The table lists the calculated c-axis product of resistivity and mean free path and mean nearest-neighbour distance of 19 crystals that contain molybdenum. All values were obtained with r2SCAN in the unnamed code.

```
crystal   structure  c-axis product of resistivity and mean free path (×10⁻¹⁶ Ω m²)  mean nearest-neighbour distance (Å)
NbMoSi4      P4/mmm                                                            55.8                                2.627
Ti2MoCN2     I4/mmm                                                            49.1                                2.120
TiAlWMo        P4mm                                                            39.0                                2.717
AlRu2Mo3     P4/mmm                                                            22.7                                2.706
NbMoCN         P3m1                                                            22.4                                2.191
Pd3Mo        I4/mmm                                                            21.5                                2.719
Ti3Rh2Mo     P4/mmm                                                            19.9                                2.664
InMo3        P4/mmm                                                            17.8                                2.746
Nb2MoN3       P-6m2                                                            16.6                                2.205
TiTaMo         I4mm                                                            13.0                                2.727
Ta3Mo2       I4/mmm                                                             9.5                                2.767
MoSiC2        P-4m2                                                             9.1                                1.940
Ta2WMo3      P4/mmm                                                             9.0                                2.758
Ir3Mo         P-6m2                                                             8.7                                2.703
TaW2Mo3      P4/mmm                                                             8.7                                2.741
Mo2N         rutile                                                             8.5                                2.016
W4Mo           R-3m                                                             8.4                                2.740
TiAl2Mo      I4/mmm                                                             8.4                                2.733
TaMoN          P3m1                                                             6.0                                2.140
```

Within this set, the mean nearest-neighbour distances and c-axis products of resistivity and mean free path show no evident correlation. The mean nearest-neighbour distance of TiAlWMo is 2.717 Å, close to the 2.741 Å of TaW2Mo3, whereas the c-axis product of resistivity and mean free path is 39.0 ×10⁻¹⁶ Ω m² for TiAlWMo and 8.7 ×10⁻¹⁶ Ω m² for TaW2Mo3.